**Mean nearest-neighbour distance, net spin moment per atom and formation energy of crystals of space group Imm2**

The mean nearest-neighbour distance, net spin moment per atom and formation energy listed here for 6 crystals of space group Imm2 are calculated values. We obtained them with PBEsol in VASP 6.6.1. Keep in mind that the mean atomic mass is fixed by the formula alone and is not a calculated result.

| crystal | mean atomic mass (u) | mean nearest-neighbour distance (Å) | net moment per atom (μB) | formation energy (eV/atom) |
|---|---|---|---|---|
| BaSrRu2O6 | 52.31 | 2.10 | 0.342 | -1.8705 |
| HfVN2 | 64.36 | 2.13 | 0.169 | -1.3922 |
| Mg2Cu3O5 | 31.92 | 1.95 | 0.264 | -1.3264 |
| HfTaCrN3 | 75.58 | 2.12 | 0.322 | -1.2120 |
| CoNi2Pt2 | 113.30 | 2.45 | 0.770 | -0.0225 |
| Zn2CrGe2 | 65.60 | 2.43 | 0.366 | 0.2307 |

As a rule, the formation energy is higher where the mean nearest-neighbour distance is larger. This is a tendency, not a strict law. BaSrRu2O6 and Mg2Cu3O5 are an example where the tendency fails: the mean nearest-neighbour distance of BaSrRu2O6 is larger (2.10 Å against 1.95 Å), and still its formation energy, -1.8705 eV/atom, is lower than the -1.3264 eV/atom found for Mg2Cu3O5. Zn2CrGe2 has the highest formation energy in the table, at 0.2307 eV/atom. The lowest formation energy belongs to BaSrRu2O6, at -1.8705 eV/atom.